Calculations with PBE, carried out in GPAW, provide the formation energy and mean nearest-neighbour distance of the 11 crystals of space group P2/c listed below.

```
crystal  formation energy (eV/atom)  mean nearest-neighbour distance (Å)
ZrWO4                         −2.42                                 2.02
SiGeO4                        −2.01                                 1.81
NiWO4                         −1.66                                 1.89
Na3SbO4                       −1.64                                 2.13
TaAsP                         −0.57                                 2.53
Pb4SeS3                       −0.55                                 2.99
TiSiGe                        −0.47                                 2.57
LiAuTe4                       −0.27                                 2.73
NaAuTe4                       −0.26                                 2.78
AgAuTe4                       −0.08                                 2.73
SiSn                           0.29                                 2.61
```

Of the crystals in the table, SiSn has the highest formation energy, at 0.29 eV/atom, and ZrWO4 has the lowest, at −2.42 eV/atom. A tendency is apparent: where the mean nearest-neighbour distance is larger, the formation energy is usually higher as well.

One exception is Pb4SeS3, compared with SiSn. Although the mean nearest-neighbour distance of Pb4SeS3 is larger (2.99 Å against 2.61 Å), its formation energy (−0.55 eV/atom) is lower than that of SiSn (0.29 eV/atom). For the 4 crystals in the table that contain oxygen, the mean formation energy amounts to −1.93 eV/atom. The remaining crystals average −0.27 eV/atom.